**Crystals of three elements: bulk modulus, density and formation energy**

The data set covers 10 crystals of three elements. Their bulk modulus, density and formation energy are computed values, from PBE calculations run in VASP. Mean atomic mass depends only on the formula, so it is listed as given rather than computed.

```
crystal                    bulk modulus (GPa)  mean atomic mass (u)  density (g/cm³)  formation energy (eV/atom)
TaVN2 (Pmm2)                            320.7                    65           10.924                      −1.116
TaNi2Si (P4mm)                          196.9                    82           10.515                      −0.308
In4NiAg (I422)                           66.1                   104            8.224                      −0.033
LaPd3Se4 (Pm-3n)                         84.8                    97            7.122                      −0.861
In2CS (R3m)                              63.3                    68            5.271                       0.244
MnCdTe2 (Pmn2_1)                         38.6                   106            5.146                      −0.271
LaAsO4 (I4_1/amd)                       104.3                    46            4.996                      −2.389
Al2BiAs (P3m1)                           49.3                    84            4.996                      −0.134
Cs5Ca2As3 (I4/mmm)                       17.4                    97            3.982                      −0.526
KHgCl3 (cubic perovskite)                29.1                    69            3.776                      −1.108
```

As a rule, though not without exception, a higher density is accompanied by a higher bulk modulus in this set. In2CS and LaAsO4 go against this tendency. The density of In2CS is higher (5.271 g/cm³ compared with 4.996 g/cm³), but its bulk modulus, at 63.3 GPa, is lower than the 104.3 GPa of LaAsO4.